## Crystals of three elements and their calculated formation energy, density of states near the Fermi level and mean nearest-neighbour distance

For 11 crystals of three elements the table gives formation energy, density of states near the Fermi level and mean nearest-neighbour distance. The numbers were calculated with LDA, run in SIESTA.

| crystal | structure | formation energy (eV/atom) | DOS within 0.2 eV of the Fermi level (states/eV per atom) | mean nearest-neighbour distance (Å) |
|---|---|---|---|---|
| NiCu2Sn | Heusler | 0.07 | 0.41 | 2.567 |
| AgSn2As2 | R-3m | 0.03 | 0.36 | 2.743 |
| MnSnH3 | Cmcm | 0.01 | 0.30 | 1.746 |
| Ag2PdSn | P3m1 | -0.01 | 0.31 | 2.742 |
| MgRuP2 | R3m | -0.03 | 0.81 | 2.299 |
| MnFe2Co | P4/mmm | -0.05 | 1.50 | 2.393 |
| InAuSn | Cm | -0.09 | 0.39 | 2.785 |
| Ga4AsN3 | Cm | -0.51 | 0.07 | 2.015 |
| Pd2PbO3 | Cmmm | -0.71 | 0.62 | 2.106 |
| ZrTiSe4 | P-3m1 | -1.28 | 0.23 | 2.604 |
| KCuF3 | cubic perovskite | -2.41 | 0.31 | 2.129 |

Looking at formation energy, the range runs from -2.41 eV/atom for KCuF3 up to 0.07 eV/atom for NiCu2Sn. In this table, formation energy and density of states near the Fermi level show no clear relation. Averaged over the 5 crystals that contain tin, the formation energy is 0.00 eV/atom, against -0.83 eV/atom for the rest.